The table lists the density, formation energy and volume per atom of 15 crystals that contain silicon, calculated with r2SCAN in GPAW. The mean atomic mass was obtained from the formula of each crystal, not calculated.

| crystal | structure | density (g/cm³) | formation energy (eV/atom) | mean atomic mass (u) | volume per atom (Å³) |
|---|---|---|---|---|---|
| TiSi2 | Fddd | 4.11 | -0.5205 | 34.7 | 14.008 |
| Si3Ge5 | Pmm2 | 4.26 | 0.0132 | 55.9 | 21.804 |
| Si5Ge6Pb | Cm | 4.75 | 0.0975 | 65.3 | 22.823 |
| MnSi2 | I4/mcm | 4.99 | -0.0438 | 37.0 | 12.332 |
| LuYSi2O7 | C2 | 5.08 | -3.4563 | 39.3 | 12.839 |
| Ti2NbSiC2 | P-6m2 | 5.41 | -0.8638 | 40.1 | 12.320 |
| TiNbSiC | R3m | 5.53 | -0.6329 | 45.2 | 13.587 |
| Ti2MoSiC2 | P-6m2 | 5.67 | -0.7261 | 40.6 | 11.909 |
| ZrTiSiGe | Pm | 5.93 | -0.8130 | 60.0 | 16.788 |
| Hf2TiSiO8 | Pm | 7.15 | -3.2932 | 46.7 | 10.856 |
| NbWMoSi6 | Imm2 | 7.22 | -0.3957 | 60.1 | 13.835 |
| Ti3Co3Si2Pb | P-62m | 7.52 | -0.4234 | 64.9 | 14.324 |
| TiTaSi2Ge2 | C2 | 7.89 | -0.3719 | 71.7 | 15.084 |
| CoPt2RuSi4 | Pm | 9.91 | -0.6251 | 82.8 | 13.876 |
| Ni4Pt3SiGe3 | P3m1 | 11.29 | -0.2981 | 96.9 | 14.259 |

In most cases, the higher the mean atomic mass, the higher the density. Exceptions exist. One is Si5Ge6Pb, whose mean atomic mass of 65.3 u is higher than the 40.6 u of Ti2MoSiC2, while its density of 4.75 g/cm³ is lower than the 5.67 g/cm³ of Ti2MoSiC2. The atoms in Si5Ge6Pb take up more room than those in Ti2MoSiC2, at 22.823 Å³ per atom against 11.909 Å³. That is why Si5Ge6Pb is the less dense crystal despite its heavier atoms. Ni4Pt3SiGe3 has the highest density (11.29 g/cm³) and TiSi2 the lowest density (4.11 g/cm³).